The table lists the band gaps of 13 crystals of three elements, calculated with TPSS in VASP 6.6.1. The geometries were taken from an earlier relaxation with r2SCAN+D3(BJ). Values of the mean atomic mass were taken from the formula of each crystal rather than from the calculations.

```json
[
  {"crystal": "PtSnTe4 (P3m1)", "mean atomic mass (u)": 137.4, "band gap (eV)": 0.00},
  {"crystal": "PHF2 (P2_12_12_1)", "mean atomic mass (u)": 17.5, "band gap (eV)": 3.41},
  {"crystal": "NbSn3S8 (P-3m1)", "mean atomic mass (u)": 58.8, "band gap (eV)": 0.00},
  {"crystal": "Ge4Se7S (Pm)", "mean atomic mass (u)": 72.9, "band gap (eV)": 0.00},
  {"crystal": "Sn2SeS3 (P-1)", "mean atomic mass (u)": 68.8, "band gap (eV)": 1.21},
  {"crystal": "ScB7P8 (Pmm2)", "mean atomic mass (u)": 23.0, "band gap (eV)": 0.00},
  {"crystal": "Zr4Se7S (Pm)", "mean atomic mass (u)": 79.1, "band gap (eV)": 0.39},
  {"crystal": "Sn4Se7S (Pm)", "mean atomic mass (u)": 88.3, "band gap (eV)": 0.76},
  {"crystal": "B7SbP8 (Pmm2)", "mean atomic mass (u)": 27.8, "band gap (eV)": 0.00},
  {"crystal": "InB7P8 (Pmm2)", "mean atomic mass (u)": 27.4, "band gap (eV)": 0.00},
  {"crystal": "PtSnS4 (P3m1)", "mean atomic mass (u)": 73.7, "band gap (eV)": 0.98},
  {"crystal": "Sn2SeS3 (Cm)", "mean atomic mass (u)": 68.8, "band gap (eV)": 1.19},
  {"crystal": "Sn3Se4S2 (P3m1)", "mean atomic mass (u)": 81.8, "band gap (eV)": 0.74}
]
```

The mean band gap was 0.00 eV among the 3 crystals that contain boron and 0.87 eV among the others. The values gave no indication of a clear link between the band gap and the mean atomic mass.